The table lists the extinction coefficient at 193 nm, onset of strong absorption and median optical transition energy of 12 crystals of two elements, calculated with HSE06 in VASP. The mean atomic mass is not a result of the calculations. It follows directly from the formula.

```
crystal             extinction coefficient at 193 nm  mean atomic mass (u)  onset of absorption above 10 per μm (eV)  median optical transition energy (eV)
GaAs (wurtzite)                                 2.92                 72.32                                     2.799                                   4.74
MgSe (rock salt)                                2.83                 51.64                                     4.592                                   6.72
BAs (zinc blende)                               2.35                 42.87                                     4.199                                   6.73
PbTe (NiAs type)                                2.19                167.40                                     1.932                                   2.98
MgSe (zinc blende)                              1.69                 51.64                                     4.831                                   7.36
BP (zinc blende)                                1.32                 20.89                                     4.444                                   7.22
TeO2 (P4_12_12)                                 1.17                 53.20                                     4.639                                   7.91
Ta2O5 (C2/m)                                    0.58                 63.13                                     5.222                                   9.64
SiC (zinc blende)                               0.54                 20.05                                     5.904                                   8.82
GaN (zinc blende)                               0.39                 41.87                                     4.694                                   9.47
LiO (P4_2/mnm)                                  0.22                 11.47                                     6.257                                  11.81
KO (P4_2/mnm)                                   0.07                 27.55                                     6.788                                  12.60
```

A higher extinction coefficient at 193 nm mostly goes with a lower median optical transition energy in this table. The tendency does not hold for MgSe (rock salt) and PbTe: MgSe (rock salt) has the higher extinction coefficient at 193 nm, 2.83 against 2.19, but a higher median optical transition energy, 6.72 eV against 2.98 eV. KO has the highest median optical transition energy in the table, 12.60 eV, and PbTe the lowest, 2.98 eV.